### Table of net spin moment per atom and band gap on the k-point mesh for crystals of space group C2/m

I ran r2SCAN calculations in VASP for 7 crystals of space group C2/m. The table gives their net spin moment per atom and band gap on the k-point mesh. The crystal structures had been relaxed beforehand with PBE+U, a different method from the one used here. Gaps under 0.1 eV are given as zero.

\begin{tabular}{lrr}
\hline
crystal & net moment per atom (μB) & gap on the k-point mesh (eV) \\
\hline
VMn4O8 & 1.308 & 0.00 \\
Na4VFe3O8 & 0.813 & 0.00 \\
Na3Cr6O13 & 0.591 & 0.00 \\
K2Nb4Co2O13 & 0.286 & 1.22 \\
Ba2Mg2NiF10 & 0.134 & 3.39 \\
LiHf2NiF11 & 0.133 & 3.46 \\
Na2Ti3CrO9 & 0.133 & 0.58 \\
\hline
\end{tabular}

Crystals with a larger band gap on the k-point mesh mostly have a smaller net spin moment per atom. It is a tendency, not a strict rule. Ba2Mg2NiF10 and Na2Ti3CrO9 go against this. Ba2Mg2NiF10 has the larger band gap on the k-point mesh, 3.39 eV against 0.58 eV. Yet its net spin moment per atom is larger, 0.134 μB against 0.133 μB. For the 3 crystals that contain sodium, I get a mean band gap on the k-point mesh of 0.19 eV. The remaining ones give 2.02 eV.